Maximum gap near the Fermi level, change in volume per atom and distance to the site's neighbours for a set of point defects in crystals that contain aluminium

The table lists the maximum gap near the Fermi level, change in volume per atom and distance to the site's neighbours of 12 point defects in crystals that contain aluminium, calculated with PBEsol in GPAW.

```json
[
  {"crystal": "Ga3AlAs4", "crystal structure": "P-4m2", "defect": "16.7% Sn, +1% biaxial strain in the (001) plane", "max. gap near the Fermi level (eV)": 0.40, "change in volume (%)": 2.7, "mean distance to neighbours (Å)": 2.6450},
  {"crystal": "Al2SbAs", "crystal structure": "R3m", "defect": "Pb-doped, cell of 28 atoms", "max. gap near the Fermi level (eV)": 0.37, "change in volume (%)": 2.3, "mean distance to neighbours (Å)": 2.8389},
  {"crystal": "AlN", "crystal structure": "wurtzite", "defect": "12.5% Zn", "max. gap near the Fermi level (eV)": 3.45, "change in volume (%)": 1.6, "mean distance to neighbours (Å)": 1.9913},
  {"crystal": "Al5B2As5P2", "crystal structure": "R3m", "defect": "Pb-doped, cell of 42 atoms", "max. gap near the Fermi level (eV)": 0.25, "change in volume (%)": 1.4, "mean distance to neighbours (Å)": 2.6791},
  {"crystal": "Al2CdS4", "crystal structure": "I-4", "defect": "10% Si", "max. gap near the Fermi level (eV)": 2.63, "change in volume (%)": 1.3, "mean distance to neighbours (Å)": 2.1544},
  {"crystal": "Al5AsP4", "crystal structure": "I-4m2", "defect": "Ge-doped, cell of 30 atoms", "max. gap near the Fermi level (eV)": 1.10, "change in volume (%)": 1.1, "mean distance to neighbours (Å)": 2.4485},
  {"crystal": "AlInO3", "crystal structure": "Cm", "defect": "25% Sn", "max. gap near the Fermi level (eV)": 1.46, "change in volume (%)": 0.6, "mean distance to neighbours (Å)": 2.0543},
  {"crystal": "GaAlAs2", "crystal structure": "Cm", "defect": "16.7% Ge", "max. gap near the Fermi level (eV)": 0.29, "change in volume (%)": 0.6, "mean distance to neighbours (Å)": 2.5097},
  {"crystal": "AlBN2", "crystal structure": "P-4m2", "defect": "Ge-doped, −1% biaxial strain in the (001) plane, cell of 32 atoms", "max. gap near the Fermi level (eV)": 3.00, "change in volume (%)": 0.1, "mean distance to neighbours (Å)": 1.8538},
  {"crystal": "Al3In2As3P2", "crystal structure": "R3m", "defect": "S-doped, cell of 30 atoms", "max. gap near the Fermi level (eV)": 0.31, "change in volume (%)": 0.1, "mean distance to neighbours (Å)": 2.4909},
  {"crystal": "AlAs", "crystal structure": "wurtzite", "defect": "Zn-doped, cell of 36 atoms", "max. gap near the Fermi level (eV)": 1.60, "change in volume (%)": -0.2, "mean distance to neighbours (Å)": 2.4378},
  {"crystal": "Al2Ga2SbAs3", "crystal structure": "Pmm2", "defect": "Se-doped, cell of 32 atoms", "max. gap near the Fermi level (eV)": 0.58, "change in volume (%)": -0.4, "mean distance to neighbours (Å)": 2.5708}
]
```

Of all entries, Pb-doped Al2SbAs has the largest distance to the site's neighbours (2.8389 Å) and Ge-doped AlBN2 the smallest (1.8538 Å). The distance to the site's neighbours mostly falls as the maximum gap near the Fermi level rises: a larger maximum gap near the Fermi level tends to mean a smaller distance to the site's neighbours.

Ga3AlAs4 with 16.7% Sn and GaAlAs2 with 16.7% Ge run against this: Ga3AlAs4 with 16.7% Sn has the larger maximum gap near the Fermi level (0.40 eV against 0.29 eV), yet its distance to the site's neighbours is larger (2.6450 Å against 2.5097 Å). The tendency also fails for Se-doped Al2Ga2SbAs3 and S-doped Al3In2As3P2: with 0.58 eV against 0.31 eV, Se-doped Al2Ga2SbAs3 has a larger maximum gap near the Fermi level, while its distance to the site's neighbours of 2.5708 Å is larger than S-doped Al3In2As3P2's 2.4909 Å. For the 8 crystals that contain arsenic, the mean distance to the site's neighbours is 2.5776 Å. For the rest it is 2.0134 Å.